# Table of calculated maximum atomic spin moment and band gap for crystals that contain fluorine

For 10 crystals that contain fluorine, the maximum atomic spin moment and band gap were calculated with r2SCAN. The calculations were performed with VASP 6.6.1, and the results are collected in the table. The crystal structures were relaxed beforehand with PBE. Mean atomic masses were obtained from the chemical formulas rather than from the calculations.

| crystal | structure | mean atomic mass (u) | max. spin moment of an atom (μB) | band gap (eV) |
|---|---|---|---|---|
| NiAgF4 | Cmmm | 40.4 | 1.34 | 0.00 |
| Rb2CrHgF6 | Fm-3m | 53.8 | 2.45 | 0.00 |
| RbIn2MoF6 | Fm-3m | 52.5 | 2.61 | 0.62 |
| LiCoF4 | I4_1/amd | 23.6 | 3.16 | 0.87 |
| KFeF3 | cubic perovskite | 30.4 | 3.67 | 0.00 |
| ZrCrF6 | Fm-3m | 32.2 | 3.70 | 0.00 |
| NaFeF3 | Cmcm | 27.2 | 3.72 | 0.85 |
| NaMnF4 | P2_1/c | 25.7 | 3.76 | 1.64 |
| LiTl2FeF6 | P-3m1 | 58.6 | 4.23 | 2.59 |
| Cs2TlFeF6 | Fm-3m | 64.0 | 4.25 | 1.81 |

The 4 crystals that contain iron have a mean band gap of 1.31 eV, whereas the mean for the remaining crystals is 0.52 eV. Where the band gap is larger, the maximum atomic spin moment is mostly larger too. This trend is not followed by RbIn2MoF6 and ZrCrF6. For RbIn2MoF6, the band gap is 0.62 eV and the maximum atomic spin moment is 2.61 μB, while for ZrCrF6 they are 0.00 eV and 3.70 μB. Thus the band gap of RbIn2MoF6 is larger, but its maximum atomic spin moment is smaller.